Electron affinity, ionisation energy and minimum direct gap for a set of single layers: calculated values

This section reports calculated electron affinity, ionisation energy and minimum direct gap for 7 single layers. All values were obtained with PBE as implemented in GPAW 26.7.0. The geometries were taken from an earlier relaxation carried out with PBEsol.

| crystal | electron affinity (eV) | ionisation energy (eV) | minimum direct gap (eV) |
|---|---|---|---|
| InSe | 4.03 | 5.754 | 1.8 |
| InTe | 3.50 | 5.169 | 1.7 |
| InS | 4.28 | 6.264 | 2.1 |
| Hf4Se3S5 | 5.10 | 5.826 | 0.8 |
| PdSeO3 | 4.08 | 5.264 | 1.4 |
| Hf3Se2S4 | 5.03 | 5.839 | 1.0 |
| Sc2TeSeS | 4.56 | 5.589 | 1.3 |

In general, the minimum direct gap is smaller where the electron affinity is larger, with some exceptions. Not every pair follows the trend, however. InS has a larger electron affinity than InTe, with 4.28 eV compared with 3.50 eV, but its minimum direct gap of 2.1 eV is larger than the 1.7 eV of InTe. No crystal in the table exceeds the minimum direct gap of InS, which is 2.1 eV, and none falls below that of Hf4Se3S5, which is 0.8 eV.